# Point defects in crystals that contain oxygen: maximum gap near the Fermi level and maximum atomic spin moment

The table lists the maximum gap near the Fermi level and maximum atomic spin moment of 8 point defects in crystals that contain oxygen. All values were calculated with PBE in CP2K.

```
crystal	crystal structure	defect	max. gap near the Fermi level (eV)	max. spin moment of an atom (μB)
MgCO3	R-3c	Li interstitial, cell of 41 atoms	2.8	0.7
SiO2	Pna2_1	Cu interstitial, cell of 25 atoms	1.6	0.9
MgZn5O6	R3	Mn-doped, cell of 24 atoms	0.6	4.7
HfO2	P2_1/c	F interstitial, cell of 25 atoms	3.5	0.6
NaLiTaNbO6	C2	Na interstitial, cell of 31 atoms	3.6	0.4
BiPO5	Cc	Ge-doped, cell of 42 atoms	1.7	0.3
Ba2ScTaO6	Amm2	16.7% P	0.8	0.8
Ba2SrTi3O9	Pm	5.56% N	0.2	0.9
```

The largest maximum gap near the Fermi level in the table is that of the Na interstitial in NaLiTaNbO6, 3.6 eV. The smallest is that of Ba2SrTi3O9 with 5.56% N, 0.2 eV. Crystals with a larger maximum atomic spin moment mostly have a smaller maximum gap near the Fermi level. The tendency does not hold for the F interstitial in HfO2 and Ge-doped BiPO5. Although the maximum atomic spin moment of the F interstitial in HfO2 is larger (0.6 μB against 0.3 μB), its maximum gap near the Fermi level is larger (3.5 eV against 1.7 eV).